### Computed ionisation energy and surface energy across a set of films with (11-20) faces

All values of ionisation energy and surface energy in this table come from PBE calculations performed with SIESTA on 8 films with (11-20) faces.

```
crystal         crystal structure    film  ionisation energy (eV)  surface energy (J/m²)
GaInSe3(11-20)                R3c   3.4 Å                     5.9                   0.33
Hg2TeSe(11-20)               P3m1   4.6 Å                     5.4                   0.17
Ga2SiTe(11-20)               P3m1   8.3 Å                     4.8                   0.47
Ga2SbAs(11-20)               P3m1  10.6 Å                     4.7                   0.39
TaSiC2(11-20)              P6_3mc   6.4 Å                     4.0                   1.93
CdZnS2(11-20)                 R3m   7.9 Å                     6.0                   0.40
In2TeC(11-20)                 R3m   8.0 Å                     4.7                   0.43
CaCuP(11-20)             P6_3/mmc   6.1 Å                     3.8                   1.27
```

Among these crystals, TaSiC2(11-20) has the highest surface energy, 1.93 J/m², and Hg2TeSe(11-20) the lowest surface energy, 0.17 J/m². Moving to entries with a higher surface energy, one usually finds that the ionisation energy is lower. An exception is CdZnS2(11-20): its surface energy (0.40 J/m²) is higher than that of Hg2TeSe(11-20) (0.17 J/m²), yet its ionisation energy, 6.0 eV, is higher than that of Hg2TeSe(11-20) (5.4 eV).